Crystals of space group Fm-3m that contain oxygen and their lattice parameter a, minimum optical phonon frequency and elastic constant C11

Each of the 17 crystals of space group Fm-3m that contain oxygen below appears with its lattice parameter a, minimum optical phonon frequency and elastic constant C11, computed with PBEsol in the unnamed code.

| crystal | a (Å) | min. optical phonon at Γ (cm⁻¹) | C11 (GPa) |
|---|---|---|---|
| KBaTa2O6 | 8.0573 | 126 | 412.36 |
| SrCaNb2O6 | 8.0005 | -153 | 388.20 |
| Sr2VReO6 | 7.7480 | 86 | 362.43 |
| Ba2TaRuO6 | 8.0461 | 120 | 353.52 |
| BaSrHf2O6 | 8.2649 | -137 | 353.46 |
| Ca2TaAlO6 | 7.6610 | -198 | 346.87 |
| Ba2ZrRuO6 | 8.1372 | 114 | 344.86 |
| Sr2TiGeO6 | 7.6879 | 36 | 330.39 |
| KBaTi2O6 | 7.8881 | -112 | 314.13 |
| Ca2GaOsO6 | 7.7036 | -225 | 311.46 |
| Ba2RuSnO6 | 8.1143 | 52 | 298.99 |
| TaAlPb2O6 | 7.8275 | 31 | 295.21 |
| Ba2TaAlO6 | 7.9383 | 135 | 275.05 |
| Ba2GaOsO6 | 7.9611 | 128 | 258.59 |
| Ba2TaGaO6 | 8.0289 | 126 | 257.54 |
| Ba2TlRuO6 | 8.2964 | -147 | 231.48 |
| Y6Al2O | 9.4535 | 50 | 115.07 |

In this set of crystals, the lattice parameter a does not follow the minimum optical phonon frequency in any clear way. Averaged over the 3 crystals that contain calcium, the minimum optical phonon frequency is -192 cm⁻¹, compared with 43 cm⁻¹ for the rest. The minimum optical phonon frequency ranges from -225 cm⁻¹ for Ca2GaOsO6 to 135 cm⁻¹ for Ba2TaAlO6. Imaginary phonon frequencies appear in the table as negative values, and their presence means that the structure is not stable in this form.